Values of volume per atom, density and band gap in a set of crystals that contain chlorine

The table lists the volume per atom, density and band gap of 15 crystals that contain chlorine, calculated with PBEsol in SIESTA 5.4.2. The listed mean atomic mass derives from composition alone, not from the calculations.

```
crystal,volume per atom (Å³),density (g/cm³),band gap (eV),mean atomic mass (u)
Y2PBrCl2 (Pmmm),26.7,3.728,0.000,60
CsKICl (P4/mmm),44.5,3.116,4.026,84
Ca2CoCl2O2 (I4/mmm),15.5,3.707,0.000,35
NaScNCl (R3m),15.8,3.088,3.413,29
YClO (P4/nmm),16.4,4.740,4.918,47
Al2SbCl (R-3m),23.6,3.715,0.000,53
InHClF (Pmmm),20.1,3.508,0.000,43
KLaAsCl (R3m),31.1,3.845,1.795,72
Li2ICl (P4/mmm),21.9,3.347,4.592,44
Zn2NCl (Pna2_1),16.4,4.569,2.155,45
InH2Cl (P6/mmm),15.1,4.192,0.000,38
SrCl2 (fluorite),27.7,3.166,5.407,53
Cd2AsCl (R3m),28.7,4.845,0.000,84
Ga2SbCl (R-3m),24.4,5.056,0.000,74
Ba2Cu3Cl2O4 (I4/mmm),19.1,4.743,0.000,55
```

InH2Cl sits at the bottom of the volume per atom range with 15.1 Å³, and CsKICl at the top with 44.5 Å³. A larger volume per atom mostly goes with a higher mean atomic mass, though not in every case. Exceptions exist. One is InHClF, whose volume per atom of 20.1 Å³ is larger than the 16.4 Å³ of YClO, while its mean atomic mass of 43 u is lower than the 47 u of YClO. A further departure occurs for NaScNCl and InH2Cl: although NaScNCl has a larger volume per atom (15.8 Å³ versus 15.1 Å³), its mean atomic mass (29 u) is lower than that of InH2Cl (38 u). The 3 crystals that contain oxygen have a mean volume per atom of 17.0 Å³, the others one of 24.7 Å³.